### Crystals that contain tin and their calculated mean nearest-neighbour distance, elastic constant C44 and longitudinal speed of sound

This table covers 8 crystals that contain tin. For each crystal it gives the mean nearest-neighbour distance, elastic constant C44 and longitudinal speed of sound. The values come from calculations with PET-MAD-S 1.6+D3(BJ), run in UPET 0.3.1.

| crystal | structure | mean nearest-neighbour distance (Å) | C44 (GPa) | longitudinal speed of sound (km/s) |
|---|---|---|---|---|
| Ba2TiSnO6 | P4/mmm | 2.163 | 113.9 | 6.85 |
| Sn3N4 | Fd-3m | 2.114 | 138.3 | 6.64 |
| Ba2ZrSnO6 | P4/mmm | 2.239 | 95.5 | 6.63 |
| Mg2Sn | antifluorite | 2.904 | 37.5 | 4.97 |
| CsSnCl3 | cubic perovskite | 2.997 | 5.9 | 3.36 |
| Cs2SnF6 | Fm-3m | 2.254 | 19.0 | 3.16 |
| CdAg2SnTe4 | I-42m | 2.777 | 15.3 | 3.08 |
| CsSnBr3 | cubic perovskite | 3.134 | 5.5 | 2.93 |

As a rule, a higher elastic constant C44 goes with a smaller mean nearest-neighbour distance in this table. Mg2Sn and Cs2SnF6 go against this tendency. The elastic constant C44 of Mg2Sn is higher, at 37.5 GPa against 19.0 GPa. Yet its mean nearest-neighbour distance is larger, at 2.904 Å against 2.254 Å. The mean nearest-neighbour distance ranges from 2.114 Å for Sn3N4 to 3.134 Å for CsSnBr3.